I ran rev-vdW-DF2 calculations in VASP for 18 crystals that contain carbon, and the table collects the resulting density, volume per atom and formation energy. The mean atomic mass is not a result of the calculations. I read it off the formula.

```
crystal     structure  density (g/cm³)  volume per atom (Å³)  mean atomic mass (u)  formation energy (eV/atom)
SiCO4            Cmmm            3.800                 7.580                 17.35                     -1.0711
LiC12          P6/mmm            2.264                 8.525                 11.62                     -0.0608
NbSi3C4          P3m1            4.098                11.407                 28.15                     -0.0515
PtSi4SnC4         R3m            6.360                12.380                 47.42                     -0.1495
Si4GeSnC4        P3m1            4.355                13.412                 35.17                     -0.0660
Si4GeC3           R3m            3.409                13.458                 27.63                      0.0296
NbSi6Ge2C5        R3m            4.098                13.510                 33.34                      0.1266
SiPbCO           P3m1            7.511                14.552                 65.82                     -0.4729
SiP2C          Pmn2_1            2.877                14.722                 25.51                      0.3691
TaSi5Ge3C3       P3m1            5.309                14.996                 47.94                      0.1685
Ge2C           I4/mmm            5.797                15.017                 52.42                      1.3076
Si4Ge2PbC3        R3m            5.452                15.255                 50.08                      0.1299
BeIn2SiC2       P-6m2            4.938                16.296                 48.46                      0.4375
GePb6C7           R3m            9.332                17.792                 99.99                      1.2076
SnC              Imm2            6.075                17.865                 65.36                      1.0007
LuZnTlC2        P-4m2            8.615                18.071                 93.75                      0.7661
SiPbC2          P-6m2            5.896                18.258                 64.83                      1.5607
GePb3C2          P3m1            8.664                22.945                119.71                      1.1763
```

Of all the crystals in the table, GePb3C2 has the largest volume per atom, 22.945 Å³. The smallest volume per atom, 7.580 Å³, belongs to SiCO4. I see a general tendency for the volume per atom to be larger when the formation energy is higher. It is a tendency, not a law.

NbSi3C4 and SiPbCO break the pattern. With -0.0515 eV/atom, NbSi3C4 has the higher formation energy (against -0.4729 eV/atom for SiPbCO), while its volume per atom of 11.407 Å³ is smaller than the 14.552 Å³ of SiPbCO. A second exception involves Ge2C and LuZnTlC2: Ge2C has the higher formation energy (1.3076 eV/atom against 0.7661 eV/atom), yet its volume per atom of 15.017 Å³ is smaller than the 18.071 Å³ of LuZnTlC2. The 5 crystals that contain lead have a mean volume per atom of 17.760 Å³, the others one of 13.634 Å³.